# Results for crystals that contain hafnium: mean nearest-neighbour distance and density

I computed the mean nearest-neighbour distance and density of 12 crystals that contain hafnium at the PW91 level with SIESTA, and the table below summarizes the values.

| crystal | structure | mean nearest-neighbour distance (Å) | density (g/cm³) |
|---|---|---|---|
| HfTiN | Pmn2_1 | 2.1487 | 9.464 |
| ZrHf2C2N | P-3m1 | 2.2954 | 10.744 |
| Hf2ZnIN3 | P4/mmm | 2.3216 | 9.178 |
| ZrHfN2 | P-6m2 | 2.2858 | 10.290 |
| LiHf2AlO6 | Pmm2 | 1.9821 | 6.265 |
| ZrHfCN | R3m | 2.3060 | 9.848 |
| HfRh3 | Cu3Au type | 2.7927 | 13.132 |
| ZrHfNb2O8 | Pmm2 | 2.0575 | 7.277 |
| HfPbO4 | P-4m2 | 2.1250 | 9.813 |
| Zr2HfCN2 | I4mm | 2.2907 | 8.974 |
| LiHf2GaO6 | Pmm2 | 2.0100 | 6.349 |
| ZrHfN2 | R-3m | 2.2736 | 10.302 |

The mean nearest-neighbour distance and the density mostly rise together in this table: a larger mean nearest-neighbour distance usually goes with a higher density. This does not hold for Hf2ZnIN3 and ZrHfN2 (R-3m). Although the mean nearest-neighbour distance of Hf2ZnIN3 is larger (2.3216 Å compared with 2.2736 Å), its density of 9.178 g/cm³ is lower than the 10.302 g/cm³ of ZrHfN2 (R-3m). I also find the tendency broken for Zr2HfCN2 and HfPbO4. Here Zr2HfCN2 has a mean nearest-neighbour distance of 2.2907 Å and HfPbO4 one of 2.1250 Å, so the mean nearest-neighbour distance of Zr2HfCN2 is larger, but the density of Zr2HfCN2 is lower, at 8.974 g/cm³ against 9.813 g/cm³. The lowest density in this set is that of LiHf2AlO6 (6.265 g/cm³), and the highest is that of HfRh3 (13.132 g/cm³). Averaged over the 4 crystals that contain oxygen, the density is 7.426 g/cm³. For the remaining crystals, the mean is 10.242 g/cm³.